**Crystals of space group I-42d that contain sulfur, computed volume per atom, lattice parameter c, density and formation energy**

8 crystals of space group I-42d that contain sulfur are listed below with their volume per atom, lattice parameter c, density and formation energy. All values were calculated with PBEsol in CP2K 2026.2.

```
crystal  volume per atom (Å³)   c (Å)  density (g/cm³)  formation energy (eV/atom)
InAgS2                 24.156  11.387              4.9                     -0.4517
InAuS2                 23.771  11.528              6.6                     -0.3107
NaGaS2                 22.723   8.898              2.9                     -0.9842
AgGaS2                 21.164  10.530              4.7                     -0.5495
GaAuS2                 20.866  10.711              6.6                     -0.3964
AlAuS2                 20.535  10.659              5.8                     -0.6216
LiGaS2                 19.848  10.269              2.9                     -1.0647
AlCuS2                 18.221  10.498              3.5                     -0.8500
```

In most cases, the formation energy is higher where the lattice parameter c is larger. Compare InAgS2 and GaAuS2: lattice parameter c 11.387 Å against 10.711 Å, formation energy -0.4517 eV/atom against -0.3964 eV/atom. Despite the larger lattice parameter c, InAgS2 has the lower formation energy. The mean lattice parameter c is 10.102 Å among the 4 crystals that contain gallium and 11.018 Å among the others. Range of the lattice parameter c: from 8.898 Å for NaGaS2 to 11.528 Å for InAuS2.